# Minimum direct gaps of crystals that contain nitrogen

For 12 crystals that contain nitrogen, we calculated the minimum direct gaps. The calculations used MS2 and were carried out in GPAW. A separate method, PBEsol, was used to relax the structures first. The mean atomic mass is not a computed result. It follows directly from each formula.

```
crystal,structure,mean atomic mass (u),minimum direct gap (eV)
Y4ScInN6,P-6m2,49.95,1.10
AlGaB2N4,P3m1,21.79,4.01
AlN,wurtzite,20.49,4.55
YAlN2,P3m1,35.98,2.65
YInN2,Pm,57.94,1.28
TaNbN2,Imm2,75.47,0.81
ScAlN2,P3m1,24.99,3.59
ScAlN2,P4/mmm,24.99,1.08
ScInN2,P-4m2,46.95,1.95
SrVN2,P2_1/c,41.64,0.57
ScGaN2,R-3m,35.67,3.18
ScInN2,R-3m,46.95,2.81
```

There is a clear tendency here. The mean atomic mass is usually lower when the minimum direct gap is larger. The tendency does not hold for ScInN2 (R-3m) and ScAlN2 (P4/mmm). Of the two, ScInN2 (R-3m) has the larger minimum direct gap, at 2.81 eV compared with 1.08 eV. But its mean atomic mass of 46.95 u is higher than the 24.99 u of ScAlN2 (P4/mmm). Y4ScInN6 and ScAlN2 (P4/mmm) have nearly the same minimum direct gap, 1.10 eV and 1.08 eV. Their mean atomic mass differs clearly, 49.95 u against 24.99 u. Crystals that contain aluminium number 5 here. They have a mean minimum direct gap of 3.18 eV, while the others have one of 1.67 eV. At the top of the minimum direct gap scale sits AlN, with 4.55 eV. At the bottom sits SrVN2, with 0.57 eV.